Calculated Debye temperature, minimum optical phonon frequency, elastic constant C33 and elastic constant C13 for crystals that contain hafnium

For this table we calculated the Debye temperature, minimum optical phonon frequency, elastic constant C33 and elastic constant C13 of 16 crystals that contain hafnium, using MACE-MPA-0 as implemented in MACE.

```
crystal     structure  elastic Debye temperature (K)  min. optical phonon at Γ (cm⁻¹)  C33 (GPa)  C13 (GPa)
HfSn3Se8         R-3m                          183.5                            40.35         56       13.7
ZrHfTiSe6        P3m1                          288.3                            31.86        125       34.2
LiYHf2O6       P4/mmm                          441.4                          -258.46        345      100.0
Hf2CN4          P-3m1                          317.1                           106.07        260      104.5
Zr2HfSi3C6       P31m                          386.1                            85.77        236      122.3
Hf2TiC2N         P3m1                          608.3                           108.79        505      135.0
HfMoGe           I4mm                          322.4                           115.38        218      136.9
ZrHfV2N4       P4/mmm                          530.4                            85.59        406      145.8
Hf3NbN4        P4/mmm                          460.8                            75.82        519      165.3
Hf4TiCN4          R3m                          524.2                            70.60        449      171.1
ZrHf2Ti2N5       R-3m                          566.5                            81.45        411      181.8
Hf2GeO6         P-3m1                          487.0                           -89.48        281      192.7
Hf4WC5           R-3m                          564.4                            73.10        569      193.3
Hf4MoN5          R-3m                          437.4                            70.67        368      207.5
HfTi2Ta2N5        R3m                          442.1                            24.65        381      238.3
HfNb2CN2         P3m1                          529.2                            81.80        440      249.9
```

For these crystals, minimum optical phonon frequency and Debye temperature vary largely independently of each other. Of all entries, LiYHf2O6 has the lowest minimum optical phonon frequency and HfMoGe the highest, at -258.46 cm⁻¹ and 115.38 cm⁻¹ respectively. The phonon frequencies are listed below. Any negative number here marks an imaginary frequency, which shows that the structure is unstable in this form.